Calculated band gaps for crystals that contain lead

Values of band gaps were calculated for 14 crystals that contain lead using PBE0@PBE in GPAW and are tabulated here. The calculations use geometries relaxed earlier with r2SCAN. The column for mean atomic mass is derived from the formula of each crystal and involves no calculation.

```
crystal                 mean atomic mass (u)  band gap (eV)
Al2PbB2O7 (R32)                        32.90           6.76
BaSrZrPbO6 (F-43m)                     61.94           4.86
BaZr2PbO6 (Cm)                         62.30           5.98
Ba2ZrPbO6 (Fm-3m)                      66.91           4.64
SnPbSb2Cl2O4 (Amm2)                    70.43           3.39
BaSr2Hf4PbO12 (I4/mmm)                 71.29           5.79
ZnWPb2O6 (Fm-3m)                       75.96           5.04
Ba2PbO4 (Pbam)                         77.98           3.27
SnPbBiSbCl2O4 (Cm)                     79.15           3.24
PbCl2 (Pnma)                           92.70           5.51
PbBrCl (P4/nmm)                       107.52           4.13
CdPbSeS (Pmm2)                        107.66           2.19
CdPb3Se4 (C2/m)                       131.24           1.78
Pb2TeSe (Cm)                          155.24           1.48
```

Al2PbB2O7 shows the largest band gap in the table (6.76 eV). The smallest band gap belongs to Pb2TeSe (1.48 eV). Crystals with a higher mean atomic mass tend to have a smaller band gap, though not without exception. One exception is PbCl2 compared with SnPbSb2Cl2O4. Its mean atomic mass of 92.70 u exceeds the 70.43 u of SnPbSb2Cl2O4, while its band gap of 5.51 eV is larger than the 3.39 eV of SnPbSb2Cl2O4. A close match in mean atomic mass (70.43 u for SnPbSb2Cl2O4, 71.29 u for BaSr2Hf4PbO12) does not carry over to band gap, which is 3.39 eV for SnPbSb2Cl2O4 and 5.79 eV for BaSr2Hf4PbO12. A mean band gap of 1.82 eV is found for the 3 crystals that contain selenium. The other crystals average 4.78 eV.